We calculate the change in volume per atom and distance to the site's neighbours of 8 point defects in crystals that contain silicon with PBEsol, using GPAW 26.7.0, and collect the values in the table below.

<table>
<tr><th>crystal</th><th>crystal structure</th><th>defect</th><th>change in volume (%)</th><th>mean distance to neighbours (Å)</th></tr>
<tr><td>SiGeSn</td><td>P3m1</td><td>B-doped, cell of 36 atoms</td><td>-2.76</td><td>2.21</td></tr>
<tr><td>Si3Ge5</td><td>P3m1</td><td>5% P</td><td>-0.85</td><td>2.36</td></tr>
<tr><td>Si2Ge3Sn</td><td>Cm</td><td>16.7% P</td><td>-1.51</td><td>2.42</td></tr>
<tr><td>PdPtSi2</td><td>P2_1/m</td><td>25% Al, −2% biaxial strain in the (100) plane</td><td>0.50</td><td>2.60</td></tr>
<tr><td>SiGe7</td><td>C2/m</td><td>3.57% Sb</td><td>2.64</td><td>2.64</td></tr>
<tr><td>WSiGe</td><td>I4mm</td><td>11.1% Ta</td><td>0.74</td><td>2.68</td></tr>
<tr><td>SiGe2Sn</td><td>P-4m2</td><td>6.25% Sb</td><td>1.98</td><td>2.72</td></tr>
<tr><td>HfPdSi</td><td>Pnma</td><td>12.5% Zr</td><td>0.20</td><td>3.03</td></tr>
</table>

- The table shows a general tendency for the change in volume per atom to increase along with the distance to the site's neighbours, although not in every case.
- An exception is HfPdSi with 12.5% Zr: its distance to the site's neighbours of 3.03 Å is larger than that of SiGe7 with 3.57% Sb (2.64 Å), while its change in volume per atom of 0.20 % is smaller than that of SiGe7 with 3.57% Sb (2.64 %).
- The change in volume per atom ranges from -2.76 % for B-doped SiGeSn to 2.64 % for SiGe7 with 3.57% Sb.